Computed minimum direct gaps for crystals that contain gallium

Using MN15 in VASP, we calculated the minimum direct gaps of 11 crystals that contain gallium, and the results are collected in the table below. Each structure had first been relaxed with r2SCAN, a separate method from that used for the calculations themselves. Mean atomic masses come straight from the formulae rather than from the calculations.

| crystal | minimum direct gap (eV) | mean atomic mass (u) |
|---|---|---|
| AlGaIn4As6 (P3m1) | 1.82 | 83.8 |
| Ga5SbAs4 (Imm2) | 2.16 | 77.0 |
| GaAgTe2 (I-42d) | 2.22 | 108.2 |
| GaInAsP (Pmm2) | 2.37 | 72.6 |
| AlGaIn4N6 (P3m1) | 2.81 | 53.3 |
| AlGaIn4P6 (P3m1) | 2.95 | 61.8 |
| KGaTe2 (I-42d) | 3.11 | 91.0 |
| Zn2GaCuS4 (I-42m) | 4.33 | 49.0 |
| GaAlN2 (I-42d) | 5.97 | 31.2 |
| GaAlN2 (P3m1) | 5.99 | 31.2 |
| GaAlN2 (P-4m2) | 5.99 | 31.2 |

The minimum direct gap goes up at some steps and down at others in AlGaIn4N6 2.81 eV, AlGaIn4P6 2.95 eV, AlGaIn4As6 1.82 eV, where one element descends its group. As a loose trend, the mean atomic mass is lower in those crystals whose minimum direct gap is larger. One pair that breaks the pattern is KGaTe2 and GaInAsP. Although KGaTe2 has a larger minimum direct gap (3.11 eV, compared with 2.37 eV for GaInAsP), its mean atomic mass is higher (91.0 u, compared with 72.6 u). The 4 crystals that contain nitrogen have a mean minimum direct gap of 5.19 eV, against 2.71 eV for the rest.